**A table of point defects in crystals that contain sulfur with their maximum atomic spin moment and maximum gap near the Fermi level**

Calculations with HSEsol in VASP give the maximum atomic spin moment and maximum gap near the Fermi level for the 18 point defects in crystals that contain sulfur in the table below. Before these calculations, the structures were relaxed with a different method, PBE.

| crystal | crystal structure | defect | max. spin moment of an atom (μB) | max. gap near the Fermi level (eV) |
|---|---|---|---|---|
| KBiS2 | R-3m | Bi-on-K antisite, cell of 28 atoms | 0.00 | 1.674 |
| WS2 | – | P-doped, sheet, cell of 36 atoms | 0.09 | 1.834 |
| MoSeS | – | Ta-doped, sheet, cell of 36 atoms | 0.11 | 1.326 |
| CdHgSeS | R3m | Hg vacancy, cell of 27 atoms | 0.12 | 0.736 |
| Sc2CdS4 | I-4 | Pb-doped, cell of 35 atoms | 0.12 | 1.480 |
| MgCdS2 | P3m1 | Ga-doped, cell of 36 atoms | 0.13 | 2.223 |
| Ge2SeS | – | 12.5% Sb, sheet | 0.14 | 0.997 |
| ZnCdSeS | P3m1 | N-doped, −1% biaxial strain in the (0001) plane, cell of 36 atoms | 0.19 | 1.546 |
| CdZnS2 | P3m1 | Zn vacancy, cell of 35 atoms | 0.19 | 1.976 |
| ZrHf2S6 | – | S vacancy (next to 2 Hf and 1 Zr), sheet, cell of 26 atoms | 0.20 | 1.855 |
| CuHgSBr | Pmma | 12.5% Se | 0.23 | 0.877 |
| MgHgS2 | R3m | Hg vacancy, cell of 27 atoms | 0.23 | 1.338 |
| LaLuSO2 | P3m1 | Ca-doped, +1.5% biaxial strain in the (0001) plane, cell of 35 atoms | 0.25 | 3.046 |
| In2SeS | – | 11.1% Sb, sheet | 0.26 | 1.284 |
| SnSeS | C2 | As-doped, cell of 24 atoms | 0.29 | 0.439 |
| Mg2SeS | P3m1 | P-doped, cell of 36 atoms | 0.30 | 2.146 |
| La3AgSiS7 | P6_3 | 3.57% P | 0.30 | 1.713 |
| SiS2 | – | Ga-doped, sheet, cell of 24 atoms | 0.33 | 3.985 |

The maximum gap near the Fermi level ranges from 0.439 eV for As-doped SnSeS up to 3.985 eV for Ga-doped SiS2. In this table, the maximum atomic spin moment and the maximum gap near the Fermi level show no clear relation to each other. Splitting the table in two, we find a mean maximum gap near the Fermi level of 0.984 eV for the 3 crystals that contain mercury and of 1.835 eV for the rest.